The table lists net spin moment per atom and band gap on the k-point mesh for 9 crystals of space group P3_1, calculated with r2SCAN in VASP. Structural relaxation was carried out in advance with PBE+U, and the values were calculated for those structures. Gaps under 0.1 eV are given as zero. The mean atomic mass depends only on the formula of a crystal and is therefore not part of the calculated results.

```
crystal   mean atomic mass (u)  net moment per atom (μB)  gap on the k-point mesh (eV)
CrHg2OF5                    63                      0.33                           1.0
VPbBO5                      44                      0.00                           3.0
LaMnBO5                     36                      0.38                           0.8
FeCu2OF5                    33                      0.33                           1.1
VCoOF5                      28                      0.38                           0.7
VCoO2F4                     27                      0.17                           1.2
VFeO2F4                     27                      0.21                           1.3
VMnO2F4                     27                      0.50                           0.9
Li2VOF5                     20                      0.00                           2.7
```

Crystals with a larger band gap on the k-point mesh tend to have a smaller net spin moment per atom, though not in every case. The comparison of VMnO2F4 with VCoOF5 runs against the tendency: the band gap on the k-point mesh of VMnO2F4 is larger (0.9 eV against 0.7 eV), whereas its net spin moment per atom is larger (0.50 μB against 0.38 μB). In band gap on the k-point mesh, the table spans from VCoOF5, at 0.7 eV, up to VPbBO5, at 3.0 eV.